**Computed shear modulus, band gap and formation energy for crystals that contain barium**

This table lists the shear modulus, band gap and formation energy of 14 crystals that contain barium, calculated with r2SCAN in the unnamed plane-wave code. The mean atomic mass column comes straight from the chemical formula, not from the calculations.

\begin{tabular}{lrrrrr}
\hline
crystal & structure & mean atomic mass (u) & shear modulus (GPa) & band gap (eV) & formation energy (eV/atom) \\
\hline
Ba2SrF6 & P-3m1 & 53 & 27.2 & 7.3 & -4.19 \\
Ba2AlOsS6 & Fm-3m & 68 & 35.9 & 0.0 & -1.17 \\
BaWO4 & I4\_1/a & 64 & 26.3 & 5.3 & -2.88 \\
BaSrO2 & P-3m1 & 64 & 37.8 & 3.1 & -2.80 \\
Ba3CaTi4O12 & Im-3m & 42 & 111.7 & 2.2 & -3.39 \\
Ba4I2BrClF4 & I4mm & 83 & 15.3 & 5.0 & -3.41 \\
BaNbSbO6 & P312 & 50 & 38.0 & 3.1 & -2.55 \\
Ba2AlRuO6 & Fm-3m & 50 & 102.9 & 0.6 & -2.53 \\
BaZr2SnO6 & Pmm2 & 53 & 64.1 & 3.1 & -3.10 \\
BaZrS3 & Pnma & 65 & 30.6 & 1.1 & -2.17 \\
Ba2NbAlO6 & P4/mmm & 49 & 112.7 & 0.7 & -3.17 \\
Ba2LiRuO6 & Fm-3m & 48 & 49.5 & 0.0 & -2.08 \\
Ba2AlOsSe6 & Fm-3m & 97 & 23.8 & 0.0 & -0.94 \\
BaSrHfTiO6 & Pmmm & 55 & 110.6 & 2.8 & -3.52 \\
\hline
\end{tabular}

The shear modulus and the mean atomic mass mostly move in opposite directions, so a higher shear modulus usually means a lower mean atomic mass. BaSrHfTiO6 doesn't follow this tendency: its shear modulus is higher than that of BaNbSbO6 (110.6 GPa against 38.0 GPa), yet its mean atomic mass is higher (55 u against 50 u).

Keep in mind that these results say nothing about whether each crystal can be made. Some are known only from calculations.